This table collects the density, density of states near the Fermi level and volume per atom of 12 crystals that contain tantalum. Each value was calculated in VASP 6.6.1 with LAK.

| crystal | structure | density (g/cm³) | DOS within 0.2 eV of the Fermi level (states/eV per atom) | volume per atom (Å³) |
|---|---|---|---|---|
| Ta5Al2C3 | R-3m | 11.8 | 0.18 | 13.939 |
| TiTaC2 | R-3m | 9.6 | 0.28 | 10.884 |
| TaNbC2 | P4/mmm | 10.8 | 0.32 | 11.408 |
| TiTaNbN3 | Imm2 | 9.5 | 0.33 | 10.631 |
| TaC | P6_3/mmc | 12.0 | 0.40 | 13.352 |
| Ta2WMo3 | P4/mmm | 13.6 | 0.46 | 17.000 |
| TiTaSi2 | Cmmm | 7.7 | 0.47 | 15.453 |
| TaWMoAs3 | R3 | 11.2 | 0.58 | 16.945 |
| TaMoC2 | P-3m1 | 11.0 | 0.58 | 11.370 |
| TaMo | P4/nmm | 13.2 | 0.62 | 17.478 |
| TaGe | zinc blende | 8.2 | 0.68 | 25.810 |
| Ta3Si | Pm-3n | 13.8 | 0.99 | 17.205 |

Crystals with a larger volume per atom tend to have a higher density of states near the Fermi level as well. The comparison of Ta5Al2C3 with TiTaNbN3 departs from the trend: the volume per atom is 13.939 Å³ for Ta5Al2C3 and 10.631 Å³ for TiTaNbN3, but the density of states near the Fermi level is 0.18 states/eV per atom and 0.33 states/eV per atom, so Ta5Al2C3 has the lower value. The mean volume per atom is 12.191 Å³ among the 5 crystals that contain carbon and 17.217 Å³ among the others. The density of states near the Fermi level of Ta2WMo3 is 0.46 states/eV per atom and that of Ta3Si is 0.99 states/eV per atom, a clear difference, even though their volume per atom is nearly equal at 17.000 Å³ and 17.205 Å³. The largest volume per atom in the table belongs to TaGe (25.810 Å³), the smallest to TiTaNbN3 (10.631 Å³).